The following 6 crystals of space group I4/mmm that contain sulfur were calculated with WC in SIESTA. The table gives their band gap, volume per atom and density.

| crystal | band gap (eV) | volume per atom (Å³) | density (g/cm³) |
|---|---|---|---|
| V2S5 | 0.000 | 28.5 | 2.2 |
| Nb2S5 | 0.000 | 34.0 | 2.4 |
| SrS2 | 1.328 | 25.3 | 3.3 |
| Ta2S5 | 0.000 | 33.5 | 3.7 |
| Ba2ZrS4 | 0.390 | 27.2 | 4.3 |
| Bi2SO2 | 0.702 | 17.9 | 9.0 |

As a rule, the band gap falls as the volume per atom rises, although individual crystals deviate. Compare SrS2 and Bi2SO2: the volume per atom is 25.3 Å³ for SrS2 and 17.9 Å³ for Bi2SO2, so SrS2 has the larger volume per atom. Its band gap is nevertheless larger, at 1.328 eV against 0.702 eV. The largest and smallest values of volume per atom are found for Nb2S5 (34.0 Å³) and Bi2SO2 (17.9 Å³) respectively. Measured band gaps are usually larger than those calculated with WC.